In this example, VASP and rev-vdW-DF2 were used to calculate the energy above the bulk, layer spacing and band gap for 13 sheets that contain platinum, and the results are collected in the table below.

```
crystal	form	energy above the bulk (J/m²)	layer spacing (Å)	band gap (eV)
HfPtTe2S2	2 layers	0.392	6.265	0.000
TaPtTe2Se2	2 layers	0.377	6.460	0.000
Pt3Te2Se4	2 layers	0.577	15.138	0.000
TaPtTe5	2 layers	0.361	6.701	0.000
PtTe	3 layers	0.633	6.745	0.000
HfPt3Te4Se4	2 layers	0.457	5.624	0.000
PdPtTeS	4 layers	0.674	6.316	0.000
HfPtSe2S2	2 layers	0.369	5.955	0.214
PtSnSe4	3 layers	0.317	5.684	0.367
NiPtO4	2 layers	0.337	4.266	0.458
PtS2	4 layers	0.407	4.903	0.545
PtSn2Se5S	2 layers	0.280	5.977	0.663
PtSn2S6	2 layers	0.315	5.661	1.400
```

Among these crystals, Pt3Te2Se4 has the largest layer spacing (15.138 Å). The smallest value, 4.266 Å, is found for NiPtO4. One trend stands out: when the band gap is larger, the layer spacing is in most cases smaller. Not every pair follows it. Compare PtSn2Se5S and HfPt3Te4Se4: the band gap of PtSn2Se5S is 0.663 eV, that of HfPt3Te4Se4 is 0.000 eV, but for the layer spacing we find 5.977 Å for PtSn2Se5S and 5.624 Å for HfPt3Te4Se4, so the layer spacing of PtSn2Se5S is larger.